A table of maximum gap near the Fermi level, maximum atomic spin moment and maximum shift of a host atom for point defects in crystals that contain lithium

We calculated the maximum gap near the Fermi level, maximum atomic spin moment and maximum shift of a host atom of 14 point defects in crystals that contain lithium with PBEsol. The calculations used the unnamed code. The table gives the results.

| crystal | crystal structure | defect | max. gap near the Fermi level (eV) | max. spin moment of an atom (μB) | max. shift of a host atom (Å) |
|---|---|---|---|---|---|
| LiHS | Ama2 | Li vacancy, cell of 47 atoms | 2.440 | 0.1 | 1.662 |
| Li2CrO4 | Cmcm | O vacancy (2-fold site), cell of 27 atoms | 1.936 | 0.9 | 1.321 |
| LiBiO3 | R-3 | Bi vacancy, cell of 39 atoms | 0.575 | 0.6 | 0.519 |
| Li4Cd2SiGeO8 | Pm | Cd vacancy (site 1 of 2), cell of 31 atoms | 2.630 | 0.3 | 0.435 |
| Li3BiO4 | P2/c | Li vacancy (site 2 of 3), cell of 31 atoms | 1.563 | 0.2 | 0.262 |
| Li2MnO3 | C2/m | O vacancy (site 2 of 2), cell of 35 atoms | 1.213 | 2.7 | 0.192 |
| LiLa2FeO6 | R-3 | La vacancy, cell of 39 atoms | 0.678 | 2.2 | 0.167 |
| NaLiNb2O6 | R3 | Li vacancy, cell of 39 atoms | 2.923 | 0.1 | 0.153 |
| Li2VAlO4 | Pmmn | Li vacancy, cell of 31 atoms | 2.307 | 1.2 | 0.151 |
| LiAlO2 | P4_12_12 | Li vacancy, cell of 31 atoms | 4.594 | 0.1 | 0.150 |
| Li2TaNbO6 | R3 | Li vacancy (site 1 of 2), cell of 39 atoms | 3.293 | 0.1 | 0.145 |
| Li2BrCl | P3m1 | Cl vacancy, cell of 35 atoms | 3.328 | 0.0 | 0.144 |
| LiF | rock salt | Li vacancy, cell of 53 atoms | 8.997 | 0.1 | 0.102 |
| LiCl | Immm | Cl vacancy, +1.5% biaxial strain in the (110) plane, cell of 53 atoms | 3.908 | 0.0 | 0.017 |

A trend links the two properties. When the maximum gap near the Fermi level is larger, the maximum shift of a host atom is usually smaller. An exception is the Li vacancy in LiHS. Its maximum gap near the Fermi level of 2.440 eV is larger than the 0.678 eV of the La vacancy in LiLa2FeO6. Its maximum shift of a host atom of 1.662 Å is larger than the 0.167 Å of the La vacancy in LiLa2FeO6.